**Maximum gap near the Fermi level, defect formation energy, maximum atomic spin moment and outward shift of the neighbours of point defects in crystals that contain oxygen**

Here 10 point defects in crystals that contain oxygen are set side by side by their maximum gap near the Fermi level, defect formation energy, maximum atomic spin moment and outward shift of the neighbours. Every value was computed with PBEsol using the unnamed code.

```
crystal     crystal structure                                      defect  max. gap near the Fermi level (eV)  defect formation energy (eV)  max. spin moment of an atom (μB)  mean outward shift of neighbours (Å)
SrAu2O4                I4_1/a                Au vacancy, cell of 27 atoms                                 1.3                         4.476                             0.410                                 0.178
Al2Cd3SnO8                 Cm  Al vacancy (site 2 of 2), cell of 27 atoms                                 0.8                        11.453                             0.448                                 0.218
CaSO4                    Cmcm                Ca vacancy, cell of 47 atoms                                 6.1                        11.135                             0.108                                 0.091
ScGaIn2O6                  R3                Sc vacancy, cell of 39 atoms                                 2.2                        13.317                             0.394                                 0.170
CsNbWO6                  Imma  O vacancy (next to 2 Nb), cell of 35 atoms                                 2.4                         5.452                             0.162                                 0.148
AlGaO3                    R32                Al vacancy, cell of 39 atoms                                 3.8                        12.221                             0.328                                 0.171
CaMo2PbO8                 I-4  Mo vacancy (site 2 of 2), cell of 23 atoms                                 0.6                        14.761                             0.654                                 0.499
Ba2CaWO6                 I4/m                Ba vacancy, cell of 39 atoms                                 2.9                         8.699                             0.122                                 0.140
HfTiO4                     Pc                Ti vacancy, cell of 23 atoms                                 2.4                        15.455                             0.680                                 0.222
Ti2AlCuO6                  R3                Al vacancy, cell of 39 atoms                                 1.5                         6.354                             0.511                                 0.192
```

Of all the crystals listed, the Ca vacancy in CaSO4 has the largest maximum gap near the Fermi level, namely 6.1 eV, and the Mo vacancy in CaMo2PbO8 the smallest, namely 0.6 eV. In most cases, the crystals with the larger outward shift of the neighbours turn out to be the ones with the smaller maximum gap near the Fermi level. The comparison between the Ti vacancy in HfTiO4 and the Au vacancy in SrAu2O4 breaks the pattern. The outward shift of the neighbours is 0.222 Å for the Ti vacancy in HfTiO4 and 0.178 Å for the Au vacancy in SrAu2O4, but the maximum gap near the Fermi level of the Ti vacancy in HfTiO4, 2.4 eV, is larger than the 1.3 eV found for the Au vacancy in SrAu2O4.

Here the defects carry no charge, and their energies are calculated for exchange of atoms with the pure elements.